This file covers 9 crystals that contain strontium. Their densities of states near the Fermi level are results of calculations with HSE06 in the unnamed code, not measured values. The crystal structures were relaxed beforehand with r2SCAN. The mean atomic mass is determined by the formula and is therefore independent of the method used.

| crystal | structure | mean atomic mass (u) | DOS within 0.2 eV of the Fermi level (states/eV per atom) |
|---|---|---|---|
| SrMnPF | P4/nmm | 48.13 | 0.161 |
| SrMg2AlIn | I4mm | 55.61 | 0.489 |
| SrMg2ZnIn | I4mm | 63.29 | 0.504 |
| SrMg2InGe | I4mm | 64.74 | 0.232 |
| SrZn3Ga | I4mm | 70.70 | 0.371 |
| SrMg2InSn | I4mm | 73.95 | 0.217 |
| SrPdP | P6_3/mmc | 75.00 | 0.262 |
| Ba2Sr7 | P-3m1 | 98.67 | 1.282 |
| SrZnAu5 | I-4m2 | 162.55 | 0.326 |

The mean atomic mass does not follow the density of states near the Fermi level in any evident way within this set. Of the crystals listed, Ba2Sr7 has the highest density of states near the Fermi level (1.282 states/eV per atom) and SrMnPF the lowest (0.161 states/eV per atom).

Whether all of these crystals can be made is beyond what such calculations show, and some of them exist only on paper.